Scope: 18 crystals of space group I-42d that contain tellurium. Quantities: lattice parameter c and volume per atom. Method: PBEsol, run in the unnamed code.

```
crystal  c (Å)  volume per atom (Å³)
Zn2TeSe  11.69                25.000
Ga2GeTe  11.91                26.264
LiGaTe2  11.77                29.302
LiAlTe2  11.75                29.457
MgZnTe2  12.40                30.567
HgZnTe2  12.50                30.938
Sc2GeTe  12.80                31.027
Hg2TeSe  12.63                31.551
In2GeTe  12.76                32.252
NaAlTe2  10.25                32.986
AgInTe2  12.77                33.000
NaGaTe2  10.29                33.042
MgCdTe2  12.95                33.744
MgHgTe2  13.01                33.899
HgCdTe2  13.01                34.332
Sc2SnTe  13.76                34.496
Lu2GeTe  13.29                34.510
Tl2GeTe  13.15                34.519
```

Tl2GeTe has the largest volume per atom in the table, 34.519 Å³, and Zn2TeSe the smallest, 25.000 Å³. As a rule, the volume per atom is larger for the crystals whose lattice parameter c is larger. The tendency does not hold for HgZnTe2 and NaGaTe2. Although HgZnTe2 has the larger lattice parameter c, 12.50 Å against 10.29 Å, its volume per atom of 30.938 Å³ is smaller than the 33.042 Å³ of NaGaTe2. Ga2GeTe also runs against the tendency. Its lattice parameter c is larger than that of NaAlTe2 (11.91 Å against 10.25 Å), yet its volume per atom is smaller than that of NaAlTe2 (26.264 Å³ against 32.986 Å³). The series MgZnTe2 30.567 Å³, MgCdTe2 33.744 Å³, MgHgTe2 33.899 Å³ replaces one element by the next one down its group. The volume per atom increases at every step. Mean volume per atom: 28.835 Å³ for the 3 crystals that contain zinc, 32.292 Å³ for the rest.